# Computed change in volume per atom and distance to the site's neighbours of point defects in crystals that contain sulfur

We calculated change in volume per atom and distance to the site's neighbours for 12 point defects in crystals that contain sulfur. The method was MACE-MPA-0, and the program was MACE 0.3.16.

```
crystal     crystal structure                                                                 defect  change in volume (%)  mean distance to neighbours (Å)
HfSnS4                   Imma                                              I-doped, cell of 24 atoms                   3.9                             3.05
Li3NbS4                 P-43m                                                               16.7% Ga                   5.3                             2.83
CdS                  wurtzite  Br-doped, +0.75% biaxial strain in the (0001) plane, cell of 36 atoms                   0.9                             2.90
EuS                 rock salt                                                               12.5% Sb                   6.2                             3.06
OsS2                     Pa-3                                             Cl-doped, cell of 48 atoms                   0.3                             2.44
Mg3Zn3SeS5               P3m1                                                                   5% P                   0.6                             2.42
SnS2                    Fd-3m                                              I-doped, cell of 48 atoms                   2.0                             3.04
FeS2                     Pnnm      Br-doped, +2% biaxial strain in the (001) plane, cell of 24 atoms                   1.2                             2.42
MgS                    P6_3mc                                             Ag-doped, cell of 32 atoms                   1.3                             2.56
CdHgS2                    R3m                                             Al-doped, cell of 28 atoms                  -1.9                             2.30
GaIn3S6                    R3                                             Ge-doped, cell of 30 atoms                  -0.6                             2.60
NiS                 NiAs type                                                               16.7% Cr                   1.9                             2.46
```

Of all entries, EuS with 12.5% Sb has the largest change in volume per atom (6.2 %). Al-doped CdHgS2 has the smallest (-1.9 %). Sorting by the distance to the site's neighbours roughly sorts the crystals by the change in volume per atom as well, in the same direction. Ge-doped GaIn3S6 and Br-doped FeS2 go against the tendency. The distance to the site's neighbours is larger for Ge-doped GaIn3S6, at 2.60 Å against 2.42 Å. Its change in volume per atom is still smaller, at -0.6 % against 1.2 %. Consider EuS with 12.5% Sb and I-doped SnS2. Their distance to the site's neighbours is almost equal, at 3.06 Å and 3.04 Å. Their change in volume per atom is not, at 6.2 % and 2.0 %.